### Volume per atom and density of crystals of space group P3m1

This entry covers 8 crystals of space group P3m1. Their volume per atom and density come from r2SCAN+D3(BJ) calculations run in GPAW. Keep in mind that the mean atomic mass comes straight from the formula, not from the calculations.

| crystal | volume per atom (Å³) | mean atomic mass (u) | density (g/cm³) |
|---|---|---|---|
| Hg2TeSe | 32.142 | 152 | 7.85 |
| BiTeI | 38.478 | 154 | 6.67 |
| TaMo3Se3S5 | 19.173 | 72 | 6.25 |
| Cd2TeSe | 31.294 | 108 | 5.72 |
| HfTiSe2S2 | 22.110 | 75 | 5.61 |
| Zn2TeSe | 25.021 | 84 | 5.60 |
| VSnSe2S2 | 21.973 | 65 | 4.93 |
| GaIn2SeS3 | 24.606 | 68 | 4.57 |

Crystals with a larger volume per atom mostly have a higher mean atomic mass as well. VSnSe2S2 and TaMo3Se3S5 go against this: VSnSe2S2 has a volume per atom of 21.973 Å³ and TaMo3Se3S5 one of 19.173 Å³, but the mean atomic mass is 65 u for VSnSe2S2 and 72 u for TaMo3Se3S5, so that of VSnSe2S2 is lower. Splitting the table helps here: 4 crystals contain sulfur, with a mean volume per atom of 21.965 Å³, against 31.734 Å³ for the others. BiTeI has the largest volume per atom in the table, at 38.478 Å³, and TaMo3Se3S5 the smallest, at 19.173 Å³.